Table of crystals that contain lutetium with their band gap and volume per atom

The table lists the band gap and volume per atom of 19 crystals that contain lutetium, calculated with r2SCAN in VASP. We take the mean atomic mass from the chemical formula. No calculation is needed for it.

```
crystal    structure  band gap (eV)  volume per atom (Å³)  mean atomic mass (u)
LuY          WC type            0.0                31.364                 131.9
LuTe       rock salt            0.0                27.156                 151.3
LuYMg6        P4/mmm            0.0                24.727                  51.2
LuAg       CsCl type            0.0                21.972                 141.4
LuGe2           Cmmm            0.0                20.104                 106.7
LuMgZn2      Heusler            0.0                18.521                  82.5
LuPt2Si2      I4/mmm            0.0                16.740                 124.3
LuRu2Si2      I4/mmm            0.0                16.200                  86.7
LuTaO4          C2/m            4.3                14.849                  70.0
LuTaPb2O6     P4/mmm            1.5                14.336                  86.6
LaLuSc2O6      P-3m1            3.5                14.139                  50.0
LuVPb2O6      P4/mmm            0.0                13.527                  73.6
LaLuSc2O6      I-42m            3.9                12.691                  50.0
LuYSc2O6         R32            4.2                12.420                  45.0
LuScO3        P2_1/m            4.4                11.976                  53.6
LuScC3N6          Cm            2.3                11.549                  30.9
Lu2MgO4       I4/mmm            3.9                11.482                  62.6
LuAlO3           R32            4.8                11.016                  50.0
Lu2Si2O7       Fd-3m            5.7                 9.829                  47.1
```

The smallest volume per atom belongs to Lu2Si2O7 (9.829 Å³), the largest volume per atom to LuY (31.364 Å³). Crystals with a larger band gap mostly have a smaller volume per atom. Compare LuTaO4 with LuScC3N6: the band gap is 4.3 eV for LuTaO4 and 2.3 eV for LuScC3N6, while the volume per atom is 14.849 Å³ and 11.549 Å³. So the crystal with the larger band gap here has the larger volume per atom.